## Calculated lattice parameter a and lattice parameter b for crystals of space group Immm that contain carbon

For 9 crystals of space group Immm that contain carbon I calculated the lattice parameter a and lattice parameter b with PET-OMat-S, using UPET, and collected the results below.

```
crystal   a (Å)  b (Å)
Ta2NbC3   3.171  4.486
Ta6NbC7   3.169  4.481
Hf2TiC3   3.221  4.562
Mg3RuC4   3.397  4.465
Ti5CN4    3.020  4.267
Ta3Nb2C5  3.173  4.490
ZrTa2C3   3.211  4.548
TaNb2C3   3.178  4.494
HfTi2CN2  3.096  4.447
```

Hf2TiC3 has the largest lattice parameter b in the table at 4.562 Å, and Ti5CN4 the smallest at 4.267 Å. As a rule, though with exceptions, the lattice parameter b is larger where the lattice parameter a is larger. Mg3RuC4 and Ta3Nb2C5 go against this. Mg3RuC4 has the larger lattice parameter a of the two (3.397 Å against 3.173 Å), yet its lattice parameter b is smaller: 4.465 Å against 4.490 Å.